### Crystals of space group Cm that contain nitrogen: density, mean nearest-neighbour distance and formation energy

The table below lists the calculated density, mean nearest-neighbour distance and formation energy of 7 crystals of space group Cm that contain nitrogen, obtained with SevenNet-l3i5 in SevenNet.

```
crystal	density (g/cm³)	mean nearest-neighbour distance (Å)	formation energy (eV/atom)
Al5GaPN5	3.5	1.9452	-0.9985
GaPN2O	4.0	1.6586	-0.8498
AlGa5PN5	5.2	1.9821	-0.4557
AlGa5SbN5	5.3	1.9891	-0.2429
AlGa5AsN5	5.5	1.9882	-0.3726
AlIn2BN4	5.7	1.8150	-0.2688
In8AsN7	6.5	2.2131	0.1054
```

As a rule, though not without exceptions, a higher formation energy goes together with a higher density in this table. Against the tendency, AlGa5SbN5 combines a higher formation energy than AlGa5AsN5 (-0.2429 eV/atom against -0.3726 eV/atom) with a density that is lower (5.3 g/cm³ against 5.5 g/cm³).